For 6 crystals of space group I4/mmm, I calculated volume per atom, density and isotopically pure lattice thermal conductivity at 300 K with r2SCAN in VASP, and the table collects them. Mean atomic mass in the table comes from the formula, not from the calculations.

| crystal | mean atomic mass (u) | volume per atom (Å³) | density (g/cm³) | lattice thermal conductivity at 300 K, single isotopes (W/(m K)) |
|---|---|---|---|---|
| Hf2N2O | 80.20 | 17.15 | 7.76 | 28 |
| Mg2ZnO3 | 27.00 | 9.43 | 4.76 | 21 |
| Mg4ZnO5 | 24.26 | 9.35 | 4.31 | 23 |
| Ti2N2O | 27.95 | 14.15 | 3.28 | 25 |
| Na6SeS2 | 31.23 | 23.87 | 2.17 | 4 |
| K6SeS2 | 41.96 | 35.15 | 1.98 | 3 |

- The highest isotopically pure lattice thermal conductivity at 300 K in the table belongs to Hf2N2O at 28 W/(m K), and the lowest to K6SeS2 at 3 W/(m K).
- By and large, the density is higher for crystals whose isotopically pure lattice thermal conductivity at 300 K is higher.
- Compare Ti2N2O with Mg2ZnO3: Ti2N2O has the higher isotopically pure lattice thermal conductivity at 300 K, 25 W/(m K) against 21 W/(m K), while its density of 3.28 g/cm³ is lower than the 4.76 g/cm³ of Mg2ZnO3.